This table gives calculated minimum optical phonon frequency, elastic constant C12 and elastic constant C13 for 10 crystals of space group R3m. All values come from PET-OMat-S calculations that we run in UPET.

| crystal | min. optical phonon at Γ (cm⁻¹) | C12 (GPa) | C13 (GPa) |
|---|---|---|---|
| BaNiIr2 | 49.0 | 109 | 9.2 |
| CaLi4MgSi2 | 109.4 | 14 | 19.1 |
| AlIn4As3P2 | 33.9 | 35 | 28.7 |
| Mg4Hg4Se3S5 | 16.2 | 40 | 33.0 |
| Al2GaTlBAs5 | 26.3 | 39 | 38.2 |
| CrAgSeS | 35.5 | 48 | 49.6 |
| Zr2FeRuSe2 | 117.4 | 71 | 66.9 |
| Al2In2AsN5 | 59.5 | 110 | 83.2 |
| TiVSi | 60.2 | 140 | 103.9 |
| Hf2NbMoC4 | 99.4 | 148 | 165.6 |

Hf2NbMoC4 has the highest elastic constant C12 in the table (148 GPa), and CaLi4MgSi2 has the lowest elastic constant C12 (14 GPa). Most crystals follow one pattern here: the higher the elastic constant C12, the higher the elastic constant C13.

BaNiIr2 does not follow this trend. Its elastic constant C12 is higher than that of Al2GaTlBAs5 (109 GPa against 39 GPa), but its elastic constant C13 is lower (9.2 GPa against 38.2 GPa). The elastic constant C12 is almost the same for BaNiIr2 (109 GPa) and Al2In2AsN5 (110 GPa). Their elastic constants C13, 9.2 GPa and 83.2 GPa, are clearly different.